The change in volume per atom and distance to the site's neighbours of 12 point defects in crystals that contain gallium fill the table below. None of these numbers is measured. UPET computes them all with PET-MAD-S 1.6.

| crystal | crystal structure | defect | change in volume (%) | mean distance to neighbours (Å) |
|---|---|---|---|---|
| Zr3Ga2 | P4/mbm | Si-doped, cell of 30 atoms | −0.47 | 2.801 |
| AlGaIn2Sb4 | P3m1 | Hg-doped, cell of 32 atoms | −0.37 | 2.765 |
| Ga4In2Sb5As | Pm | 20% Sn | −0.32 | 2.733 |
| Ti5Ga4 | P6_3/mcm | Ge-doped, cell of 36 atoms | 0.09 | 2.708 |
| BaGaGeH | Cm | 16.7% La, +4.5% biaxial strain in the (11-20) plane | −0.87 | 2.420 |
| Ga2InP3 | Cm | 11.1% Mg, −3.6% biaxial strain in the (11-20) plane | −0.19 | 2.419 |
| Al2GaAs3 | P3m1 | 25% Si | −0.46 | 2.413 |
| GaCuSe2 | I-42d | Al-doped, cell of 32 atoms | −0.15 | 2.410 |
| GaP | zinc blende | 6.25% Ge | 1.00 | 2.375 |
| GaInTe2 | I4/mcm | 6.25% S | −1.21 | 2.310 |
| Sr6GaN5 | P6_3/mcm | Y-doped, cell of 24 atoms | −1.50 | 2.296 |
| Sc3GaN4 | R-3m | O-doped, cell of 32 atoms | 0.15 | 2.250 |

The change in volume per atom ranges from −1.50 % for Y-doped Sr6GaN5 up to 1.00 % for GaP with 6.25% Ge. We find no obvious pattern linking the change in volume per atom to the distance to the site's neighbours across the table.